We ran PET-OMat-S calculations in UPET 0.3.1 for 7 crystals with the wurtzite structure. The table shows the resulting estimated Vickers hardness and isotopically pure lattice thermal conductivity at 300 K.

| crystal | estimated Vickers hardness (GPa) | lattice thermal conductivity at 300 K, single isotopes (W/(m K)) |
|---|---|---|
| BP | 24 | 389.73 |
| InN | 8 | 112.51 |
| AlP | 7 | 80.12 |
| GaAs | 6 | 29.21 |
| GaSb | 4 | 17.57 |
| InAs | 4 | 21.17 |
| InSb | 3 | 9.91 |

The estimated Vickers hardness tends to follow the isotopically pure lattice thermal conductivity at 300 K. Higher values of one mostly come with higher values of the other. Of all entries, BP has the highest isotopically pure lattice thermal conductivity at 300 K, 389.73 W/(m K). InSb has the lowest one, 9.91 W/(m K).